Table of longitudinal speed of sound, volume per atom, elastic constant C33 and transverse speed of sound: crystals of space group P4/mmm

The table lists the longitudinal speed of sound, volume per atom, elastic constant C33 and transverse speed of sound of 7 crystals of space group P4/mmm, calculated with PET-OMat-S in UPET.

```
crystal    longitudinal speed of sound (km/s)  volume per atom (Å³)  C33 (GPa)  transverse speed of sound (km/s)
SrRuNO2                                 6.603                  12.4      481.2                             3.549
TiRu2W                                  5.683                  14.8      356.5                             2.976
Fe5Ni2Pt3                               4.942                  12.6      279.3                             2.750
MnFePt6                                 4.099                  15.0      262.3                             2.092
Pt4SiGe                                 4.161                  16.4      219.3                             1.947
AlCo5Si4                                6.251                  11.0      204.0                             2.748
Al3Co2Ag                                5.795                  13.3      152.8                             3.163
```

In most pairs, the crystal with the larger volume per atom has the lower longitudinal speed of sound. Compare SrRuNO2 with AlCo5Si4: the volume per atom is 12.4 Å³ against 11.0 Å³, while the longitudinal speed of sound is 6.603 km/s against 6.251 km/s, so SrRuNO2 has the higher longitudinal speed of sound despite the larger volume per atom. TiRu2W and MnFePt6 match closely in volume per atom (14.8 Å³, 15.0 Å³) yet not in longitudinal speed of sound (5.683 km/s, 4.099 km/s).